Calculated values of the onset of strong absorption, mean nearest-neighbour distance and extinction coefficient at 193 nm are reported for 16 crystals that contain sulfur. VASP 6.6.1 was used throughout, with r2SCAN as the method. Unlike the other columns, the mean atomic mass is determined by the composition alone and was not calculated.

```
crystal        structure  onset of absorption above 10 per μm (eV)  mean nearest-neighbour distance (Å)  extinction coefficient at 193 nm  mean atomic mass (u)
CuCSN             P6_3mc                                     3.290                                 1.47                              0.74                  30.4
AlAg2BS4             I-4                                     3.473                                 2.14                              1.43                  47.7
AgGaS2             I-42d                                     2.974                                 2.35                              1.54                  60.4
Ag2HgSnSe2S2          Cm                                     1.580                                 2.51                              1.61                  94.6
Zn3Cd2TeS4           R3m                                     3.044                                 2.41                              2.02                  67.7
Ag2HgSnSe2S2        Amm2                                     1.582                                 2.51                              1.59                  94.6
AgGaS2            I4/mcm                                     2.831                                 2.40                              1.74                  60.4
NaAl2Ag3B2S8          C2                                     3.528                                 2.14                              1.44                  42.4
MgGe2SeS2         I4/mmm                                     1.119                                 2.69                              1.79                  52.1
Sc2CuAgS4            I-4                                     2.267                                 2.38                              1.33                  48.7
Mg2InAgS4          I-42m                                     3.347                                 2.47                              1.39                  49.9
Ga4In3AgS8          P4/m                                     1.204                                 2.44                              1.86                  61.7
AlGa3Te2Se2S2         P1                                     2.888                                 2.38                              1.96                  71.3
CuInS2             P-4m2                                     1.936                                 2.36                              2.01                  60.6
CaAg2SiS4           I222                                     2.903                                 2.32                              1.62                  51.5
YCuS2              P-4m2                                     2.505                                 2.43                              1.48                  54.1
```

The lowest extinction coefficient at 193 nm is obtained for CuCSN, with 0.74, and the highest for Zn3Cd2TeS4, with 2.02. Crystals with a higher mean atomic mass tend to have a higher extinction coefficient at 193 nm as well.

This tendency does not hold for Ag2HgSnSe2S2 (Cm) and CuInS2. Although Ag2HgSnSe2S2 (Cm) has the higher mean atomic mass of the two (94.6 u against 60.6 u), its extinction coefficient at 193 nm, 1.61, is lower than that of CuInS2, 2.01. The trend is not followed by Ag2HgSnSe2S2 (Amm2) and MgGe2SeS2 either. With 94.6 u, Ag2HgSnSe2S2 (Amm2) has the higher mean atomic mass of the two (compared with 52.1 u for MgGe2SeS2), but its extinction coefficient at 193 nm of 1.59 is lower than that of MgGe2SeS2, 1.79. The synthesizability of these crystals cannot be inferred from calculations of this kind, and a number of them exist only on paper.